Calculations with LDA in SIESTA 5.4.2 supply the band gap, lattice parameter a and density of 7 crystals of space group I-4m2 that contain phosphorus, which the following table sets side by side. The formula alone fixes the mean atomic mass, so this column is not a computed result.

```
crystal,band gap (eV),mean atomic mass (u),a (Å),density (g/cm³)
AlB2PN2,0.890,17.9,2.9495,3.264
YCoCuP2,0.000,54.7,3.7921,6.669
Ga3AsP2,1.351,57.7,3.8904,4.611
AlGa2As2P,1.404,57.9,3.9423,4.441
Ga2In3P5,0.969,63.9,4.0110,4.621
AlIn2SbP2,0.465,73.4,4.1959,4.703
In3As2P,0.000,87.5,4.2420,5.403
```

The largest lattice parameter a belongs to In3As2P (4.2420 Å) and the smallest to AlB2PN2 (2.9495 Å). Sorting by lattice parameter a and sorting by mean atomic mass give one and the same order here. The 3 crystals that contain indium have a mean lattice parameter a of 4.1496 Å, while the others average 3.6436 Å.